Data set on crystals that contain oxygen: maximum zone-centre phonon frequency without LO shift, minimum optical phonon frequency and mean nearest-neighbour distance

This section reports the maximum zone-centre phonon frequency without LO shift, minimum optical phonon frequency and mean nearest-neighbour distance of 12 crystals that contain oxygen. The values were calculated with UPET, using PET-OMat-S.

| crystal | structure | max. phonon at Γ, no LO shift (cm⁻¹) | min. optical phonon at Γ (cm⁻¹) | mean nearest-neighbour distance (Å) |
|---|---|---|---|---|
| AlFe3O6 | R3 | 649 | 180.5 | 1.949 |
| Mg3ZnO4 | C2/m | 540 | 144.7 | 2.129 |
| Li3Ni3RuO8 | R-3m | 625 | 123.3 | 1.991 |
| TiWO4 | Imm2 | 894 | 109.4 | 1.887 |
| YCr2BiO6 | R3 | 612 | 103.8 | 2.105 |
| LiNi2AgO4 | P2/m | 514 | 50.0 | 2.065 |
| La2NiGeO6 | P4/mmm | 689 | 37.4 | 2.054 |
| Hf2SiGeO8 | P-4m2 | 1064 | -32.0 | 1.731 |
| PbZrO3 | Amm2 | 534 | -66.1 | 2.113 |
| TaVO4 | Cmc2_1 | 959 | -68.5 | 1.942 |
| BaSc2SnO6 | P4/mmm | 659 | -168.6 | 2.219 |
| Hf2TiWO8 | Cmm2 | 758 | -342.9 | 2.029 |

The smallest mean nearest-neighbour distance was calculated for Hf2SiGeO8, 1.731 Å, whereas BaSc2SnO6 reaches the largest mean nearest-neighbour distance in the set, 2.219 Å. In general, the mean nearest-neighbour distance is smaller where the maximum zone-centre phonon frequency without LO shift is higher. This does not hold for BaSc2SnO6 compared with LiNi2AgO4. With a higher maximum zone-centre phonon frequency without LO shift, 659 cm⁻¹ versus 514 cm⁻¹, BaSc2SnO6 nonetheless has a larger mean nearest-neighbour distance, 2.219 Å versus 2.065 Å. Similarly, the results for La2NiGeO6 and AlFe3O6 do not fit the tendency. With 689 cm⁻¹ and 649 cm⁻¹, respectively, the maximum zone-centre phonon frequency without LO shift is higher for La2NiGeO6, but the mean nearest-neighbour distance of La2NiGeO6, 2.054 Å, is larger than that of AlFe3O6, 1.949 Å.

The phonon frequencies are tabulated with imaginary values given as negative numbers. Any negative value therefore means that the structure is not stable in this form.